**Table: mean nearest-neighbour distance, formation energy and density of states near the Fermi level, crystals of four elements**

Table of mean nearest-neighbour distance, formation energy and density of states near the Fermi level, calculated with PBEsol in VASP 6.6.1, covering 11 crystals of four elements. Mean atomic masses were taken from the formulae and are not outputs of the runs.

| crystal | structure | mean nearest-neighbour distance (Å) | mean atomic mass (u) | formation energy (eV/atom) | DOS within 0.2 eV of the Fermi level (states/eV per atom) |
|---|---|---|---|---|---|
| GaIn4Sb4As | R-3m | 2.899 | 109.10 | 0.00 | 0.58 |
| Sr2TiCrTe6 | P-3m1 | 2.864 | 104.07 | -0.77 | 0.58 |
| Cs2AgAuCl6 | Fm-3m | 2.736 | 78.34 | -1.11 | 0.23 |
| Ga2In2Sb3As | R3m | 2.634 | 101.16 | -0.12 | 0.03 |
| Zr2TiWSi4 | Pmm2 | 2.583 | 65.81 | -0.48 | 0.46 |
| HfTi3Si2Ge2 | Pm | 2.535 | 65.44 | -0.77 | 0.30 |
| LuMnCoSi2 | I-4m2 | 2.404 | 69.00 | -0.74 | 0.94 |
| Hf2TaNbC4 | C2/m | 2.244 | 84.86 | -0.88 | 0.29 |
| Mg2Co3Pt3C2 | P-4m2 | 2.116 | 83.47 | -0.08 | 0.79 |
| LaTiAl2O6 | P-3m1 | 1.924 | 33.67 | -2.96 | 0.43 |
| AlFe2BiO6 | C2/m | 1.827 | 44.36 | -1.33 | 0.35 |

Range of mean nearest-neighbour distance: from 1.827 Å for AlFe2BiO6 up to 2.899 Å for GaIn4Sb4As. The mean atomic mass broadly follows the mean nearest-neighbour distance: a larger mean nearest-neighbour distance usually comes with a higher mean atomic mass. The trend fails for Zr2TiWSi4 and Hf2TaNbC4. Although the mean nearest-neighbour distance of Zr2TiWSi4 is larger (2.583 Å, against 2.244 Å), its mean atomic mass is lower, at 65.81 u against 84.86 u.